The values in this table are volumes per atom for 6 crystals of space group P4/mmm that contain oxygen, calculated in the unnamed code at the PBE level. Unlike the other columns, the mean atomic mass does not depend on the calculations. It is given by the formula.

```
crystal  volume per atom (Å³)  mean atomic mass (u)
BiSb2O2                 22.53                 96.90
AsO                     15.25                 45.46
MgZn5O6                 10.07                 37.27
LaHfO                   19.83                111.13
SeO                     12.45                 47.48
ZnGeO2                  16.93                 42.50
```

The largest volume per atom in the table belongs to BiSb2O2 (22.53 Å³), and the smallest to MgZn5O6 (10.07 Å³). The volume per atom and the mean atomic mass broadly move together here. A larger volume per atom usually means a higher mean atomic mass, though not in every case. The trend does not hold everywhere. ZnGeO2 has a larger volume per atom than SeO (16.93 Å³ vs. 12.45 Å³), and still its mean atomic mass (42.50 u) is lower than that of SeO (47.48 u).